### Films that contain nickel, calculated surface energy, mean nearest-neighbour distance and work function

The surface energy, mean nearest-neighbour distance and work function shown here for 16 films that contain nickel are calculated values. Quantum ESPRESSO 7.5 was used, with PBE as the method.

| crystal | crystal structure | film | surface energy (J/m²) | mean nearest-neighbour distance (Å) | work function (eV) |
|---|---|---|---|---|---|
| NiSi(100) | Pnma | 7.8 Å | 2.1 | 2.28 | 4.8 |
| Ni2SiGe(010) | Pmn2_1 | 10.7 Å | 1.6 | 2.33 | 4.6 |
| NiGe(010) | Pnma | 5.2 Å | 1.4 | 2.33 | 4.4 |
| TaNiSi2(100) | Pmn2_1 | 4.1 Å | 1.2 | 2.36 | 4.4 |
| VNiPt(010) | Imm2 | 3.7 Å | 2.7 | 2.42 | 4.7 |
| FeNi(11-20) | R-3m | 7.5 Å | 2.2 | 2.43 | 4.2 |
| Ni2Cu3(001) | C2/m | 8.0 Å | 2.3 | 2.45 | 4.5 |
| AlNiCu(100) | I4mm | 7.4 Å | 1.8 | 2.46 | 4.4 |
| NiRu(11-20) | R-3m | 6.6 Å | 2.5 | 2.49 | 4.6 |
| ZnNi(110) | P4/mmm | 9.6 Å | 1.6 | 2.49 | 4.5 |
| BaNi2As2(110) | C2/m | 11.8 Å | 0.6 | 2.50 | 4.1 |
| VNi4Mo(100) | C2/m | 8.4 Å | 2.3 | 2.50 | 4.9 |
| Ni4ReMo(100) | C2/m | 7.6 Å | 2.5 | 2.51 | 5.1 |
| BaNiCuAs2(100) | I-4m2 | 8.4 Å | 0.6 | 2.55 | 3.8 |
| Al2Ni(001) | Immm | 4.0 Å | 1.5 | 2.61 | 4.1 |
| In4NiAg(100) | I422 | 6.8 Å | 0.5 | 2.66 | 4.1 |

For Ni4ReMo(100), a work function of 5.1 eV is calculated, which is the largest in the table. The smallest work function is that of BaNiCuAs2(100), 3.8 eV. When the crystals are compared by surface energy, those with the higher values are mostly found to have a larger work function too. This does not hold for every pair. FeNi(11-20) has a higher surface energy than Ni2SiGe(010) (2.2 J/m² against 1.6 J/m²), but a smaller work function (4.2 eV against 4.6 eV).